Below are the elastic constant C33, elastic constant C11 and shear modulus for 10 crystals that contain selenium. I computed every value with SevenNet-l3i5+D3(BJ) in SevenNet.

<table>
<tr><th>crystal</th><th>C33 (GPa)</th><th>C11 (GPa)</th><th>shear modulus (GPa)</th></tr>
<tr><td>MgCdSe2 (I-42d)</td><td>61.32</td><td>59.1</td><td>14.62</td></tr>
<tr><td>In4Se3S (P3m1)</td><td>40.89</td><td>63.9</td><td>12.20</td></tr>
<tr><td>CdSe (wurtzite)</td><td>77.22</td><td>65.2</td><td>11.79</td></tr>
<tr><td>In2SeS (P-6m2)</td><td>46.31</td><td>68.4</td><td>12.75</td></tr>
<tr><td>Zn2Cd2TeSe2S (R3m)</td><td>89.76</td><td>73.7</td><td>14.36</td></tr>
<tr><td>NaSbSe2 (R-3m)</td><td>56.28</td><td>74.0</td><td>20.07</td></tr>
<tr><td>Mg7Se2S5 (I-4m2)</td><td>70.32</td><td>84.8</td><td>16.77</td></tr>
<tr><td>Zn4Cd3Se3S4 (R3m)</td><td>110.81</td><td>86.9</td><td>15.73</td></tr>
<tr><td>HfSn4Se10 (P-3m1)</td><td>30.23</td><td>87.8</td><td>16.57</td></tr>
<tr><td>HfSe2 (CdI2 type)</td><td>49.15</td><td>100.3</td><td>22.10</td></tr>
</table>

The shear modulus and the elastic constant C11 tend to rise together in this table, although a few rows break the pattern. I note MgCdSe2 as an exception. Against CdSe, it has the higher shear modulus (14.62 GPa against 11.79 GPa), while its elastic constant C11 is lower (59.1 GPa against 65.2 GPa). The elastic constant C11 runs from 59.1 GPa for MgCdSe2 up to 100.3 GPa for HfSe2.